### Calculated Young's modulus, elastic constant C13 and elastic constant C33 for crystals of space group P3m1

Listed are 9 crystals of space group P3m1 with their Young's modulus, elastic constant C13 and elastic constant C33, as calculated with PET-OMAD-S in UPET 0.3.1.

```
crystal     Young's modulus (GPa)  C13 (GPa)  C33 (GPa)
Si2Ge4SnPb                   75.8         31     118.14
Ag9Au5                      102.7         97     193.37
MgZnO2                      110.3         97     165.22
Ga3InB2Sb6                   72.1         33     131.54
MgZnCdSe3                    46.7         35      89.76
PdPtSnSb                    104.9         92     205.53
AlWPC                       120.2         93     178.11
ZnSiAsP                      99.5         27     153.30
Ga3InAsP3                    95.0         33     150.30
```

In most cases, the Young's modulus increases as the elastic constant C33 does. Ag9Au5 departs from this. Its elastic constant C33 is higher than that of MgZnO2 (193.37 GPa against 165.22 GPa), yet its Young's modulus is lower (102.7 GPa against 110.3 GPa). PdPtSnSb is a further exception: its elastic constant C33 is higher than that of AlWPC (205.53 GPa against 178.11 GPa), yet its Young's modulus is lower (104.9 GPa against 120.2 GPa). The mean Young's modulus is 104.9 GPa for the 3 crystals that contain phosphorus and 85.4 GPa for the remainder.